**Crystals that contain vanadium: net spin moments per atom**

Here we have 19 crystals that contain vanadium, and the table gives their net spin moments per atom as we calculate them with HSEsol in the unnamed plane-wave code. We don't relax the structures in these runs. That step uses rVV10, a different method, and happens first. We don't compute the mean atomic mass. It follows directly from the chemical formula.

| crystal | mean atomic mass (u) | net moment per atom (μB) |
|---|---|---|
| V2Ge2Te5 (P3m1) | 98.3 | 0.501 |
| VW3Se2S6 (P3m1) | 79.4 | 0.084 |
| HfVPd3Te10 (Cm) | 121.6 | 0.073 |
| VGe2SbS5 (P3m1) | 53.1 | 0.222 |
| VSnAs2Cl2 (P2/m) | 65.1 | 0.237 |
| HfVPd3Se10 (Cm) | 89.2 | 0.063 |
| TaVSn2TeSeS6 (P3m1) | 72.4 | 0.126 |
| VGe2BiS5 (P3m1) | 62.8 | 0.222 |
| VMoTe3S (P3m1) | 93.6 | 0.167 |
| VRe3Se2S6 (P3m1) | 80.0 | 0.315 |
| HfVPd3S10 (Cm) | 58.0 | 0.065 |
| ZrHf2VSe8 (P-3m1) | 94.2 | 0.083 |
| VGe2SbSe5 (P3m1) | 79.2 | 0.222 |
| VPtTe4 (P2/m) | 126.1 | 0.300 |
| VCl2 (CdI2 type) | 40.6 | 1.000 |
| ZrVMo2Se8 (P-3m1) | 80.5 | 0.086 |
| VPtSe2S2 (C2/m) | 78.0 | 0.207 |
| VGe2SbTe5 (P3m1) | 106.2 | 0.222 |
| Ti3VSe2S6 (P3m1) | 45.4 | 0.084 |

Of all these crystals, HfVPd3Se10 shows the smallest net spin moment per atom at 0.063 μB, while VCl2 reaches 1.000 μB, the largest net spin moment per atom here. Sorting by mean atomic mass doesn't sort the crystals by net spin moment per atom in any clear way.